# Calculated band gap and effective hole mass for sheets that contain tin

The table below lists the calculated band gap and effective hole mass of 7 sheets that contain tin. All values were obtained with GLLB-SC in GPAW 26.7.0. All structures entered the calculations already relaxed, the relaxation having been done with PBEsol.

```
crystal,band gap (eV),hole mass (mₑ)
GeSnBi4Se8,1.034,0.583
GeSnBi4Te8,1.173,0.575
Hf2TiSnS8,1.526,0.399
ZrHfTiSnS8,1.603,0.404
Hf2SnS6,2.152,0.475
SnS,2.370,0.192
Sn3SO6,3.799,1.166
```

In this table, the band gap and the effective hole mass show no clear relation to each other.